Results for crystals that contain manganese: band gap on the k-point mesh and maximum atomic spin moment

The following 16 crystals that contain manganese are shown with band gap on the k-point mesh and maximum atomic spin moment. The calculations used r2SCAN and were run in VASP 6.6.1. All calculations start from structures relaxed with PBE+U. Zero stands for any gap under 0.1 eV. The mean atomic mass needs no calculation. The formula alone fixes it.

| crystal | gap on the k-point mesh (eV) | mean atomic mass (u) | max. spin moment of an atom (μB) |
|---|---|---|---|
| Ca2Mn2Ni5F18 (P-1) | 2.33 | 30.57 | 4.61 |
| Cs2RbMn3F9 (P6_3/mmc) | 3.84 | 45.81 | 4.60 |
| Mn2BO3F (Pnma) | 2.09 | 26.81 | 4.59 |
| Ti4Mn2O9F2 (C2/m) | 2.02 | 28.43 | 4.57 |
| Mn2TeSe2O8 (C2/c) | 2.60 | 40.26 | 4.55 |
| Sr3MnGe5O14 (P321) | 0.96 | 39.34 | 4.53 |
| Rb2MnSn2O6 (C222_1) | 0.76 | 50.84 | 4.46 |
| KMn2O3 (R-3m) | 0.00 | 32.83 | 4.42 |
| Rb6MnFeO5 (Cm) | 0.53 | 54.12 | 4.25 |
| MnFe2O5 (Cmcm) | 0.48 | 30.83 | 4.13 |
| Mn3PO7 (R3m) | 0.00 | 27.98 | 3.84 |
| Na2MnCoF7 (Imma) | 0.00 | 26.62 | 3.82 |
| VMnO2F4 (P3_1) | 0.90 | 26.73 | 3.70 |
| Ba6VMn3O14 (Amm2) | 0.00 | 52.66 | 3.37 |
| Mn3NiCu2O8 (R-3m) | 0.00 | 34.19 | 3.28 |
| MnHg2As2O9 (I4cm) | 0.29 | 53.57 | 2.55 |

A larger maximum atomic spin moment goes with a larger band gap on the k-point mesh in most cases here. Compare KMn2O3 and VMnO2F4. The maximum atomic spin moment is larger for KMn2O3 (4.42 μB) than for VMnO2F4 (3.70 μB). The band gap on the k-point mesh is smaller for KMn2O3 (0.00 eV) than for VMnO2F4 (0.90 eV).

For maximum atomic spin moment, Cs2RbMn3F9 and Mn2BO3F are close, at 4.60 μB and 4.59 μB. For band gap on the k-point mesh they are far apart, at 3.84 eV and 2.09 eV. The maximum atomic spin moment ranges from 2.55 μB for MnHg2As2O9 to 4.61 μB for Ca2Mn2Ni5F18.